## Table of band gaps for crystals of space group Pm that contain nitrogen

In GPAW, we ran PBE0@PBE calculations on 15 crystals of space group Pm that contain nitrogen. The table holds the resulting band gaps. The structures used here come from an earlier relaxation with PBEsol, not with the method of the present calculations. The column with the mean atomic mass was not calculated in the simulations but taken from the formula of each crystal.

| crystal | band gap (eV) | mean atomic mass (u) |
|---|---|---|
| Al5GaN6 | 5.12 | 24 |
| InAlN2 | 3.54 | 42 |
| AlB3N4 | 4.92 | 14 |
| AlGaIn6N8 | 1.68 | 56 |
| Si2PbN4 | 2.57 | 46 |
| La8Te3Se3N4 | 2.08 | 99 |
| HfSi2GeSn2N8 | 3.39 | 47 |
| Hf3Si2GeN8 | 4.00 | 55 |
| NbZn2BiN4 | 2.26 | 61 |
| Si3GeSn2N8 | 4.01 | 36 |
| Si5GeN8 | 6.32 | 23 |
| Si3Ge2SnN8 | 4.72 | 33 |
| Hf3Ge3N8 | 3.66 | 62 |
| ZrSi2N4 | 4.18 | 29 |
| Si2GeSn3N8 | 3.19 | 43 |

Crystals with a larger band gap tend to have a lower mean atomic mass. Hf3Ge3N8 and Si2PbN4 go against this tendency. The band gap is 3.66 eV for Hf3Ge3N8 and 2.57 eV for Si2PbN4, so it is larger for Hf3Ge3N8, but the mean atomic mass of Hf3Ge3N8 is higher: 62 u compared with 46 u. With 6.32 eV, the band gap of Si5GeN8 is the largest in this table. The band gap of AlGaIn6N8, 1.68 eV, is the smallest.